### Table of band gap, electron affinity and ionisation energy for single layers

The table lists the band gap, electron affinity and ionisation energy of 12 single layers, calculated with PBEsol in GPAW. Structure relaxation was done separately, with PBE+D3(BJ).

```
crystal,band gap (eV),electron affinity (eV),ionisation energy (eV)
In2Te5,1.04,3.964,5.0
InTe,1.55,3.951,5.5
YIO,3.47,2.810,6.3
HfS2,1.12,5.215,6.3
BaSnF4,4.16,1.452,5.6
ZrP2H2O6,3.98,2.368,6.4
InSe,1.61,4.215,5.8
PtSnSe4,0.76,4.701,5.5
SnO,2.96,2.505,5.5
TiSn2S6,0.50,5.863,6.4
PtSnS4,1.24,4.892,6.1
WS2,1.97,3.769,5.7
```

The electron affinity is largest for TiSn2S6 (5.863 eV) and smallest for BaSnF4 (1.452 eV). Electron affinity and band gap mostly move in opposite directions here. One exception: HfS2 has a larger electron affinity than PtSnSe4 (5.215 eV against 4.701 eV), while its band gap is larger (1.12 eV against 0.76 eV). Mean electron affinity: 4.935 eV for the 4 crystals that contain sulfur, 3.246 eV for the rest.